Density, lattice parameter c and mean nearest-neighbour distance of crystals of space group Immm that contain copper

Here we have 6 crystals of space group Immm that contain copper, and for each one the table lists the density, lattice parameter c and mean nearest-neighbour distance, which we calculated with vdW-DF-C09 in SIESTA.

| crystal | density (g/cm³) | c (Å) | mean nearest-neighbour distance (Å) |
|---|---|---|---|
| Sr2CuS2O | 4.446 | 14.1622 | 2.3591 |
| Sr2CuSO2 | 4.776 | 13.2103 | 2.1963 |
| CuBiO2 | 7.716 | 11.2546 | 1.9340 |
| Ni2Cu3 | 9.383 | 12.4177 | 2.4671 |
| Sr2CuS3 | 4.022 | 14.8848 | 2.5299 |
| Sr2CuO3 | 5.543 | 12.5942 | 2.1339 |

A crystal with a larger lattice parameter c here usually has a lower density, though it isn't a strict rule. If you compare Ni2Cu3 with CuBiO2, it goes against the trend. Ni2Cu3 has the larger lattice parameter c (12.4177 Å against 11.2546 Å), and still its density (9.383 g/cm³) is higher than that of CuBiO2 (7.716 g/cm³).

For the density, the 3 crystals that contain sulfur give a mean of 4.415 g/cm³, and all the others a mean of 7.547 g/cm³. For density, the two ends are Ni2Cu3 at 9.383 g/cm³ and Sr2CuS3 at 4.022 g/cm³.